Elastic constant C33, density and formation energy across crystals of space group I4/m

Below are 9 crystals of space group I4/m with their elastic constant C33, density and formation energy, all computed at the MACE-MPA-0 level using MACE.

```
crystal,C33 (GPa),density (g/cm³),formation energy (eV/atom)
Sr2TiRuO6,258,5.596,-2.619
Mg4ZnO5,258,4.137,-2.560
Sr2RuGeO6,225,6.101,-2.098
Sc4AlN5,380,4.218,-1.743
Mg4ZnS5,129,3.062,-1.241
Sr2TiIrS6,112,4.795,-1.155
Sr2TiOsS6,102,4.798,-1.114
Mg4ZnSe5,117,4.506,-1.077
Al4Pt,171,6.489,-0.359
```

Crystals with a higher elastic constant C33 tend to have a lower formation energy. Compare Al4Pt and Sr2TiIrS6: Al4Pt has the higher elastic constant C33, 171 GPa against 112 GPa, yet its formation energy of −0.359 eV/atom is higher than the −1.155 eV/atom found for Sr2TiIrS6. The 3 crystals that contain sulfur have a mean elastic constant C33 of 114 GPa, the others 235 GPa.